## Table: electron affinity, band gap, mean nearest-neighbour distance and ionisation energy for films that contain zirconium

Below are the electron affinity, band gap, mean nearest-neighbour distance and ionisation energy of 13 films that contain zirconium. None of these numbers comes from experiment. They were all calculated in Quantum ESPRESSO at the PBEsol level.

\begin{tabular}{lrrrrrr}
\hline
crystal & crystal structure & film & electron affinity (eV) & band gap (eV) & mean nearest-neighbour distance (Å) & ionisation energy (eV) \\
\hline
ZrHfO4(001) & P2\_1/c & 8.0 Å & 2.99 & 3.4 & 2.0116 & 6.4 \\
ZrTiO4(100) & C2/m & 10.1 Å & 4.03 & 2.0 & 1.9615 & 6.0 \\
ZrO2(001) & P4\_2/mnm & 8.1 Å & 2.15 & 3.0 & 2.0043 & 5.2 \\
ZrGeSeO3(001) & – & 10 Å, Se at the surface & 4.55 & 0.3 & 1.9397 & 4.8 \\
ZrGeO4(001) & – & 10 Å, O at the surface & 3.66 & 3.9 & 1.8361 & 7.5 \\
ZrTiPb2O6(010) & Amm2 & 4.0 Å & 3.67 & 1.3 & 1.9791 & 5.0 \\
ZrGeSO3(001) & – & 10 Å, S at the surface & 4.92 & 1.1 & 1.9146 & 6.0 \\
ZrZnO3(11-20) & R3c & 10.6 Å & 3.71 & 3.1 & 1.9664 & 6.8 \\
ZrBN2Cl(100) & I-4m2 & 7.8 Å & 4.06 & 2.4 & 1.7314 & 6.4 \\
Zr2Hf3O10(001) & – & 8 Å, Zr at the surface & 2.04 & 3.1 & 2.0012 & 5.1 \\
Ba2ZrO4(001) & I4/mmm & 20.2 Å & 0.93 & 2.9 & 2.2607 & 3.9 \\
ZrSiO4(100) & I-4m2 & 9.3 Å & 2.64 & 2.8 & 1.8121 & 5.4 \\
Zr2SeO3(100) & – & 10 Å, Se at the surface & 5.08 & 0.6 & 2.1340 & 5.7 \\
\hline
\end{tabular}

The electron affinity and the band gap tend to move in opposite directions in this table. A crystal with a larger electron affinity will most often have a smaller band gap. A few may break the pattern. Not every pair follows the trend. For ZrGeO4(001) the electron affinity is 3.66 eV and the band gap is 3.9 eV. For Ba2ZrO4(001) they are 0.93 eV and 2.9 eV. So ZrGeO4(001) has the larger electron affinity, but its band gap is larger. In this set, Zr2SeO3(100) has the largest electron affinity: 5.08 eV. Ba2ZrO4(001) lies at the other end, with 0.93 eV. Compare two groups. Group one: the 3 crystals that contain germanium, with a mean electron affinity of 4.38 eV. Group two: the rest, with 3.13 eV.